For 12 crystals that contain magnesium I computed band gaps at the HSEsol level in VASP 6.6.1. The table gives the values. Before these calculations, I had relaxed the crystal structures with r2SCAN. The column with the mean atomic mass comes from the formulas, not from the calculations. These calculations do not show whether all of these crystals can be made, and some of them exist only on paper.

```
crystal     structure  mean atomic mass (u)  band gap (eV)
Mg4Zn3O7         R-3m                    29          4.153
Mg3ZnCl8           P1                    35          6.268
Mg2TaAlO6       Fm-3m                    35          3.042
K3MgCd2F9       P-3m1                    36          6.136
MgSnO2         P4_2mc                    44          1.698
Mg5CdAs4        P-42m                    53          0.853
Mg2ZnCd3S6       P2/m                    54          1.119
MgCdSnS3         P3m1                    59          1.156
Mg5Te4S         I-4m2                    66          2.914
MgSnPbS3         P3m1                    74          0.471
LuMgCuAs2        P3m1                    83          0.833
Mg3Hg2Se5       I-4m2                    87          1.324
```

The mean atomic mass and the band gap tend to move in opposite directions: a higher mean atomic mass usually comes with a smaller band gap. This does not hold for Mg5Te4S and Mg5CdAs4. Although Mg5Te4S has the higher mean atomic mass (66 u against 53 u), its band gap of 2.914 eV is larger than that of Mg5CdAs4, 0.853 eV. Likewise, Mg3Hg2Se5 does not follow the tendency when compared with Mg2ZnCd3S6. With 87 u it has the higher mean atomic mass (against 54 u for Mg2ZnCd3S6), while its band gap is larger than that of Mg2ZnCd3S6, at 1.324 eV versus 1.119 eV.